Computed minimum optical phonon frequency and Young's modulus, crystals that contain aluminium

Calculated values of minimum optical phonon frequency and Young's modulus follow for 8 crystals that contain aluminium. Method: GFN1-xTB. Program: tblite. Mean atomic mass is not a calculated result. It follows from the formula.

| crystal | structure | min. optical phonon at Γ (cm⁻¹) | Young's modulus (GPa) | mean atomic mass (u) |
|---|---|---|---|---|
| Al8AsP7 | R3 | 84 | 91.21 | 31.7 |
| Al7GaAs4P4 | Pmm2 | 69 | 86.66 | 42.6 |
| Al3Ga5As4P4 | Cm | 54 | 81.57 | 53.3 |
| AlGa6As5N2 | Cm | 50 | 84.22 | 60.6 |
| Al7InAs3P5 | Cm | 44 | 80.93 | 42.7 |
| Al4Ga4SbP7 | Pm | 35 | 91.92 | 45.3 |
| AlGa4InAs6 | P3m1 | 22 | 67.21 | 72.5 |
| AlGa7Sb2As6 | Pm | 18 | 69.63 | 75.5 |

At the top of the range in minimum optical phonon frequency stands Al8AsP7, with 84 cm⁻¹. At the bottom stands AlGa7Sb2As6, with 18 cm⁻¹. As a rule, though with exceptions, a crystal with a higher mean atomic mass here has a lower minimum optical phonon frequency. Not every pair follows the tendency. Al3Ga5As4P4 has a higher mean atomic mass than Al7InAs3P5 (53.3 u and 42.7 u), but its minimum optical phonon frequency is higher (54 cm⁻¹ and 44 cm⁻¹). The 5 crystals that contain phosphorus have a mean minimum optical phonon frequency of 57 cm⁻¹. The others average 30 cm⁻¹.